Calculations with PBE+D3 in VASP 6.6.1 gave the minimum direct gap and ionisation energy of the 9 films with (001) faces listed here. The crystal structures had been relaxed with PBEsol before these calculations.

| crystal | crystal structure | film | minimum direct gap (eV) | ionisation energy (eV) |
|---|---|---|---|---|
| SiO2(001) | P4_12_12 | 8.8 Å | 3.703 | 8.067 |
| Al2O3(001) | C2/m | 21.9 Å | 2.850 | 6.571 |
| K4NaCl5(001) | I4/m | 12.3 Å | 5.013 | 6.248 |
| SnS2(001) | Fd-3m | 5.2 Å | 1.433 | 5.882 |
| TeO2(001) | P4_32_12 | 9.3 Å | 2.682 | 5.203 |
| Mg2Cd3O5(001) | – | 12 Å, Mg at the surface | 1.420 | 4.913 |
| SiGe7(001) | C2/m | 8.0 Å, H-capped | 1.185 | 4.481 |
| Ba2PbO4(001) | I4/mmm | 6.6 Å | 1.888 | 3.774 |
| Sr2Cd3O5(001) | – | 12 Å, Sr at the surface | 0.822 | 2.951 |

K4NaCl5(001) had the largest minimum direct gap in the table (5.013 eV), and Sr2Cd3O5(001) had the smallest minimum direct gap (0.822 eV). As a tendency, the minimum direct gap was larger for crystals with a higher ionisation energy. Against this tendency, the minimum direct gap of Mg2Cd3O5(001) (1.420 eV) was smaller than that of Ba2PbO4(001) (1.888 eV), even though its ionisation energy was higher (4.913 eV against 3.774 eV).